## Calculated lattice parameter a and density of crystals of space group P6_3mc

For 9 crystals of space group P6_3mc, we report the lattice parameter a and density as obtained from calculations with rev-vdW-DF2, run in CP2K. The column with the mean atomic mass is taken from the formula of each crystal rather than from the calculations.

| crystal | mean atomic mass (u) | a (Å) | density (g/cm³) |
|---|---|---|---|
| NbPC2 | 37 | 3.04 | 5.21 |
| SiC | 20 | 3.09 | 3.19 |
| WTeS | 114 | 3.37 | 8.78 |
| PtS2 | 86 | 3.57 | 7.41 |
| ZrTeSe | 99 | 3.82 | 5.77 |
| KSnP | 63 | 4.07 | 3.46 |
| KSnAs | 78 | 4.21 | 3.97 |
| SrIn2SbP | 94 | 4.38 | 5.05 |
| KSnSb | 93 | 4.48 | 4.12 |

Among the crystals listed, the highest density belongs to WTeS (8.78 g/cm³) and the lowest density to SiC (3.19 g/cm³). Looking at the mean atomic mass and the density side by side, the two tend to increase together: a higher mean atomic mass mostly comes with a higher density. An example that runs the other way is KSnAs, whose mean atomic mass of 78 u is higher than the 37 u of NbPC2, while its density, 3.97 g/cm³, is lower than the 5.21 g/cm³ found for NbPC2. The atoms of KSnAs occupy more room than those of NbPC2, at 32.422 Å³ against 11.778 Å³ per atom. This is the entire reason why KSnAs is the less dense crystal even though its atoms are heavier, because density is the mean atomic mass divided by the volume per atom. The density increases throughout the series KSnP 3.46 g/cm³, KSnAs 3.97 g/cm³, KSnSb 4.12 g/cm³, in which only one element changes, going down its group. Averaged over the 3 crystals that contain potassium, the density is 3.85 g/cm³. For the remaining crystals the mean is 5.90 g/cm³.